A look at net spin moments per atom across crystals that contain oxygen

We calculated net spin moments per atom for 11 crystals that contain oxygen with r2SCAN, using VASP 6.6.1, and put the results in the table below. For the structures, we started from ones relaxed with PBE+U. Just to be clear, the mean atomic mass comes from the formula, not from the calculations.

```
crystal     structure  net moment per atom (μB)  mean atomic mass (u)
FeNiW2O8         C2/m                      0.50                  50.9
MnIn3Ni2O9       Cmcm                      0.40                  44.1
CsNbV3O9       Pmn2_1                      0.21                  37.3
Mn2NiMoO6          R3                      0.20                  36.1
Na8CrO6        P6_3cm                      0.13                  22.1
NaV6O15            Cm                      0.04                  25.8
Ba4CoRuO8        Cmmm                      0.00                  59.8
LuVO3            Pnma                      0.00                  54.8
BaV3CoO10         P-1                      0.00                  33.9
Mn2TeO4        P2_1/c                      0.00                  43.1
Cs4Co2O5         C2/c                      0.00                  66.3
```

Take the 3 crystals that contain nickel: mean net spin moment per atom 0.37 μB. The others: mean net spin moment per atom 0.05 μB. As far as this table goes, mean atomic mass and net spin moment per atom look unrelated. Not all of these crystals are known to be makeable. Some exist only on paper, and calculations like these don't settle the question.